The table summarizes BLYP results from GPAW 26.7.0 for the volume per atom and density of 10 crystals that contain oxygen.

| crystal | volume per atom (Å³) | density (g/cm³) |
|---|---|---|
| AlO (CsCl type) | 11.0 | 3.25 |
| CuO (P4/mmm) | 12.3 | 5.35 |
| Cu2O (Pn-3m) | 13.8 | 5.72 |
| CaO (rock salt) | 14.5 | 3.21 |
| BaTiO3 (P4mm) | 14.3 | 5.40 |
| Ag2O (Pn-3m) | 19.5 | 6.57 |
| TiO (WC type) | 10.1 | 5.24 |
| CoO (WC type) | 9.9 | 6.27 |
| SnO2 (rutile) | 12.8 | 6.53 |
| NiO (rock salt) | 9.5 | 6.54 |

Within this table, the density and the volume per atom show no clear relation to each other. The density follows directly from two numbers: the mean atomic mass, in u, and the volume per atom, in Å³. Their ratio, multiplied by 1.6605, is the density in g/cm³. Among these crystals, Ag2O has the highest density at 6.57 g/cm³, while CaO has the lowest at 3.21 g/cm³.